For 9 point defects in crystals that contain antimony, I calculated the density of states near the Fermi level and defect formation energy with PBEsol in the unnamed plane-wave code. The results are in the table below.

| crystal | crystal structure | defect | DOS within 0.4 eV of the Fermi level (states/eV per atom) | defect formation energy (eV) |
|---|---|---|---|---|
| Ga3InSb2As2 | Pmm2 | In interstitial, cell of 33 atoms | 0.185 | 2.15 |
| Ga4Sb2AsP | Cm | As vacancy, cell of 31 atoms | 0.202 | 2.13 |
| In4BSb3As2 | R3m | Sb vacancy (next to 4 In), cell of 29 atoms | 0.212 | 1.16 |
| MnCuSb | I-4m2 | Mn vacancy, cell of 23 atoms | 0.361 | -0.79 |
| Mn3Ni2PtSb3 | P3m1 | Sb vacancy (next to 6 Mn, 1 Ni and 3 Pt), cell of 35 atoms | 0.370 | 3.51 |
| NiSbSe | P2_13 | Se-on-Ni antisite, cell of 24 atoms | 0.443 | 1.88 |
| Ta2AgSb3 | P-4m2 | Sb vacancy (5-fold site), cell of 23 atoms | 0.595 | 3.78 |
| Zr6ZnSb2 | P-62m | H interstitial, cell of 28 atoms | 0.648 | -0.88 |
| Zr2Sb | I4/mmm | Sb vacancy, cell of 29 atoms | 0.756 | 2.28 |

The defect formation energy is highest for the Sb vacancy in Ta2AgSb3 and lowest for the H interstitial in Zr6ZnSb2, at 3.78 eV and -0.88 eV. As far as this table shows, the defect formation energy gives no clear indication of the density of states near the Fermi level. The defects in question are neutral. In computing their energies, atoms are taken to be exchanged with the pure elements.